We calculated the band gaps of 8 crystals of space group I-4m2 with PBE. The runs were done in FLEUR. The table below collects the results. Unlike the other columns, the mean atomic mass comes from the formula.

| crystal | mean atomic mass (u) | band gap (eV) |
|---|---|---|
| Al3Ga2P5 | 37.53 | 1.59 |
| Si2Sn | 58.29 | 0.29 |
| Al3Sb2P | 59.24 | 0.82 |
| Ga3As2P | 65.00 | 0.59 |
| Ga3Sb2P | 80.61 | 0.00 |
| BaNiCuSb2 | 100.62 | 0.00 |
| In3Sb2P | 103.16 | 0.00 |
| CdHg2Te2Se | 141.29 | 0.00 |

Averaged over the 3 crystals that contain gallium, the band gap is 0.73 eV. The other crystals give a mean of 0.22 eV. In most cases, the crystals with a higher mean atomic mass have a smaller band gap. Al3Sb2P and Si2Sn run against this trend. Al3Sb2P has the higher mean atomic mass (59.24 u against 58.29 u). Yet its band gap is larger (0.82 eV against 0.29 eV).